The density, mean nearest-neighbour distance and density of states near the Fermi level given here for 14 crystals that contain aluminium are computed values. They come from AM05 calculations carried out with VASP 6.6.1.

| crystal | structure | density (g/cm³) | mean nearest-neighbour distance (Å) | DOS within 0.2 eV of the Fermi level (states/eV per atom) |
|---|---|---|---|---|
| AlAgPtRh | Pmmm | 12.38 | 2.694 | 0.77 |
| TiAlRuW | F-43m | 10.14 | 2.675 | 1.25 |
| TiAlWMo | F-43m | 9.66 | 2.705 | 1.03 |
| TaAl2 | P6_222 | 7.92 | 2.705 | 0.68 |
| AlCuAg | P3m1 | 7.56 | 2.604 | 0.30 |
| Al4Ni3Cu2Pt | P3m1 | 7.40 | 2.388 | 0.51 |
| NbAl2CoNi2 | Amm2 | 7.13 | 2.485 | 0.58 |
| Al3Co2Ru | P4/mmm | 6.95 | 2.482 | 0.44 |
| TiAl2CoNi2 | Amm2 | 6.38 | 2.459 | 0.65 |
| Al3CoNiCu | Amm2 | 6.08 | 2.465 | 0.44 |
| AlGaO3 | cubic perovskite | 5.00 | 1.969 | 0.42 |
| Al3Ag | Cmmm | 4.83 | 2.825 | 0.36 |
| AlP2 | P6/mmm | 3.33 | 2.517 | 0.40 |
| ScAl3 | Cu3Au type | 3.10 | 2.878 | 0.33 |

- The density of AlAgPtRh is the highest in this set, at 12.38 g/cm³. At the other end, ScAl3 has a density of 3.10 g/cm³.
- Sorting by density roughly sorts the crystals by density of states near the Fermi level as well. Where the density is higher, the density of states near the Fermi level is usually higher.
- The trend does not hold for AlCuAg and Al3CoNiCu. AlCuAg has a higher density than Al3CoNiCu (7.56 g/cm³ and 6.08 g/cm³). Its density of states near the Fermi level of 0.30 states/eV per atom is still lower than the 0.44 states/eV per atom of Al3CoNiCu.